We calculate the work function, mean nearest-neighbour distance, net spin moment per atom and density of states near the Fermi level of 11 films with (110) faces that contain platinum with PBE in VASP, and the following table reports the results.

```
crystal,crystal structure,film,work function (eV),mean nearest-neighbour distance (Å),net moment per atom (μB),DOS within 0.2 eV of the Fermi level (states/eV per atom)
VPtSi(110),half-Heusler,8.2 Å,4.55,2.465,0.33,0.73
Fe2PdPt(110),P4/mmm,7.7 Å,4.72,2.619,1.72,1.00
CoPtMo2Si2(110),–,"8 Å, Pt at the surface",4.79,2.395,0.15,0.54
Al2CoPtRu2(110),P4mm,8.2 Å,4.82,2.480,0.39,0.97
Al2CoPt(110),P4/mmm,4.2 Å,4.91,2.510,0.14,0.76
CoPt(110),P4/mmm,11.4 Å,5.07,2.598,1.17,1.28
FeNiPt2(110),P4/mmm,5.8 Å,5.10,2.626,1.17,1.38
Ni2AuPt(110),–,"8 Å, Au at the surface",5.13,2.584,0.42,1.44
CoNiPt2(110),Pmmm,6.5 Å,5.22,2.603,0.90,1.35
Al3Co5Pt2(110),–,"10 Å, Pt at the surface",5.27,2.464,0.48,0.99
NiPt(110),–,"12 Å, Pt at the surface",5.27,2.609,0.57,1.51
```

- A higher density of states near the Fermi level tends to go with a larger work function in this table.
- Compare FeNiPt2(110) with Al3Co5Pt2(110). The density of states near the Fermi level of FeNiPt2(110) is higher (1.38 states/eV per atom against 0.99 states/eV per atom), while its work function is smaller (5.10 eV against 5.27 eV).
- For the 4 crystals that contain nickel, the work function averages 5.18 eV. The remaining crystals average 4.88 eV.